Here we have 13 crystals that contain aluminium. Their mean nearest-neighbour distance, Debye temperature and shear modulus were computed with SevenNet-l3i5, using SevenNet.

<table>
<tr><th>crystal</th><th>structure</th><th>mean nearest-neighbour distance (Å)</th><th>elastic Debye temperature (K)</th><th>shear modulus (GPa)</th></tr>
<tr><td>LuAlIn2O6</td><td>R3</td><td>2.0206</td><td>451.5</td><td>70.4</td></tr>
<tr><td>LuAl4In3O12</td><td>R3</td><td>1.9496</td><td>568.0</td><td>91.4</td></tr>
<tr><td>LuAlGa2O6</td><td>Cm</td><td>1.8734</td><td>470.2</td><td>63.8</td></tr>
<tr><td>Ti2AlCu</td><td>Pmmm</td><td>2.7046</td><td>368.2</td><td>37.7</td></tr>
<tr><td>AlB5P6</td><td>Cm</td><td>1.9862</td><td>769.6</td><td>85.2</td></tr>
<tr><td>Al3CuPt</td><td>P-3m1</td><td>2.4862</td><td>285.5</td><td>32.5</td></tr>
<tr><td>Al4CoNiPd2</td><td>I4mm</td><td>2.5556</td><td>306.4</td><td>31.8</td></tr>
<tr><td>Ta3Al3N8</td><td>Pm</td><td>1.9116</td><td>355.7</td><td>41.5</td></tr>
<tr><td>Mg2AlGa3O8</td><td>R-3m</td><td>1.9709</td><td>611.2</td><td>75.4</td></tr>
<tr><td>NbAlO4</td><td>Cmmm</td><td>1.9554</td><td>701.6</td><td>103.3</td></tr>
<tr><td>AlGa2In2Sb5</td><td>Imm2</td><td>2.7265</td><td>181.8</td><td>15.6</td></tr>
<tr><td>MnAlSn</td><td>P4/nmm</td><td>2.6210</td><td>322.2</td><td>41.1</td></tr>
<tr><td>Nb3AlPtW3</td><td>R3</td><td>2.6154</td><td>297.2</td><td>67.4</td></tr>
</table>

At one end of the shear modulus range we find NbAlO4 with 103.3 GPa, and at the other end AlGa2In2Sb5 with 15.6 GPa. If you compare crystals two at a time, the one with the higher shear modulus mostly also has the higher Debye temperature. Look at Nb3AlPtW3 and Ti2AlCu to see that the rule is not strict: Nb3AlPtW3 has a higher shear modulus (67.4 GPa against 37.7 GPa), but a lower Debye temperature (297.2 K against 368.2 K). The 5 crystals that contain oxygen have a mean shear modulus of 80.9 GPa, and the others one of 44.1 GPa.